Crystals of space group P-4m2: calculated lattice parameter a and density of states near the Fermi level

For 8 crystals of space group P-4m2, the following table gives the lattice parameter a and density of states near the Fermi level. These values come from calculations with AM05, carried out in VASP 6.6.1.

| crystal | a (Å) | DOS within 0.2 eV of the Fermi level (states/eV per atom) |
|---|---|---|
| Ge3Sn | 4.186 | 0.1 |
| MnAl2FeSn2 | 4.082 | 0.8 |
| In3BP2N2 | 3.534 | 0.1 |
| HfMoC2 | 3.387 | 0.5 |
| MoSiC2 | 3.116 | 0.7 |
| CaHfNi2C2 | 3.560 | 0.5 |
| Fe2Co3Pt3 | 3.683 | 0.9 |
| Ge3C | 3.610 | 0.1 |

The lattice parameter a does not appear to follow the density of states near the Fermi level in any clear way for these crystals.